This table lists ionisation energy and minimum direct gap for 14 films with (110) faces. All values were calculated with r2SCAN+D3(BJ) in the unnamed code.

```
crystal	crystal structure	film	ionisation energy (eV)	minimum direct gap (eV)
Li2ClF(110)	P4/mmm	7.1 Å	7.8	7.1
HfO2(110)	P2_1/c	7.2 Å	6.3	4.5
ZnCN2(110)	I-42d	15.5 Å	6.3	3.9
CdF2(110)	fluorite	9.5 Å	7.6	3.8
Mg2V2O7(110)	C2/m	15.1 Å	7.8	3.1
Sr2SnO4(110)	Cmce	10.4 Å	5.3	2.9
LaSO(110)	Cmce	10.7 Å	3.8	2.3
GaN(110)	–	10 Å, Ga at the surface	5.9	2.0
GaAlP2(110)	I-42d	7.7 Å	5.8	2.0
LiZnP(110)	half-Heusler	6.1 Å	4.3	1.6
ZnO(110)	P4_2/mnm	13.7 Å	6.1	1.4
BeSnP2(110)	I-42d	7.6 Å	5.5	1.3
SrCaSbI(110)	P4/mmm	9.9 Å	3.7	0.8
IrO2(110)	I4_1/amd	5.5 Å	5.8	0.4
```

A larger minimum direct gap tends to go with a higher ionisation energy. Compare Sr2SnO4(110) with ZnO(110). The minimum direct gap of Sr2SnO4(110), 2.9 eV, is larger than the 1.4 eV of ZnO(110). The ionisation energy of Sr2SnO4(110), 5.3 eV, is lower than the 6.1 eV of ZnO(110). This goes against the tendency.